Crystals that contain tellurium: band gap and density

This table holds calculated values of band gap and density for 7 crystals that contain tellurium. The calculations used r2SCAN and were run in VASP. The mean atomic mass column is computed from the chemical formula alone.

```json
[
  {"crystal": "GeAs2Te2S2 (Cm)", "band gap (eV)": 0.2, "mean atomic mass (u)": 77, "density (g/cm³)": 4.584},
  {"crystal": "Sr3Te2Se (P-6m2)", "band gap (eV)": 2.3, "mean atomic mass (u)": 100, "density (g/cm³)": 4.633},
  {"crystal": "CrCdTe2 (R3m)", "band gap (eV)": 0.0, "mean atomic mass (u)": 105, "density (g/cm³)": 5.312},
  {"crystal": "Cd3Te2Se (Imm2)", "band gap (eV)": 1.0, "mean atomic mass (u)": 112, "density (g/cm³)": 5.627},
  {"crystal": "GeSb2Te4 (R-3m)", "band gap (eV)": 0.0, "mean atomic mass (u)": 118, "density (g/cm³)": 6.566},
  {"crystal": "LaAuTe2 (Pnnm)", "band gap (eV)": 1.7, "mean atomic mass (u)": 148, "density (g/cm³)": 7.000},
  {"crystal": "HgPb2Te3 (Immm)", "band gap (eV)": 0.0, "mean atomic mass (u)": 166, "density (g/cm³)": 8.448}
]
```

At the top of the density range stands HgPb2Te3 with 8.448 g/cm³. At the bottom stands GeAs2Te2S2 with 4.584 g/cm³. Every crystal holds the same place whether the table is sorted by mean atomic mass or by density.